Calculated band gap and volume per atom for crystals that contain oxygen

The following table holds calculated values of the band gap and volume per atom for 10 crystals that contain oxygen. The calculations were done with PBEsol+U in SIESTA. The mean atomic mass is not a result of the calculations but follows directly from the formula.

\begin{tabular}{lrrrr}
\hline
crystal & structure & mean atomic mass (u) & band gap (eV) & volume per atom (Å³) \\
\hline
V2CdP4O14 & P-1 & 26.8 & 1.380 & 11.816 \\
V2PbP4O14 & P-1 & 31.3 & 1.537 & 12.239 \\
CrAgMoBiO8 & I-4 & 49.4 & 1.356 & 12.908 \\
ZrTiO4 & Pmma & 33.8 & 2.384 & 12.970 \\
NbVO5 & Cm & 32.0 & 1.661 & 13.021 \\
Ta3VO10 & Pm & 53.8 & 1.063 & 13.220 \\
Ba2ZrTiO6 & Fm-3m & 51.0 & 2.475 & 13.690 \\
TaNbO5 & Pmm2 & 50.6 & 1.722 & 13.808 \\
Rb3TaO8 & I-42m & 47.1 & 3.071 & 16.434 \\
Hf2N2O & I4/mmm & 80.2 & 1.806 & 17.101 \\
\hline
\end{tabular}

A tendency can be seen for the volume per atom to be larger where the mean atomic mass is higher. This does not hold for Ta3VO10 and Rb3TaO8. The mean atomic mass of Ta3VO10 is higher (53.8 u against 47.1 u), but its volume per atom is smaller, at 13.220 Å³ against 16.434 Å³. The largest volume per atom in the table is found for Hf2N2O (17.101 Å³), and the smallest for V2CdP4O14 (11.816 Å³).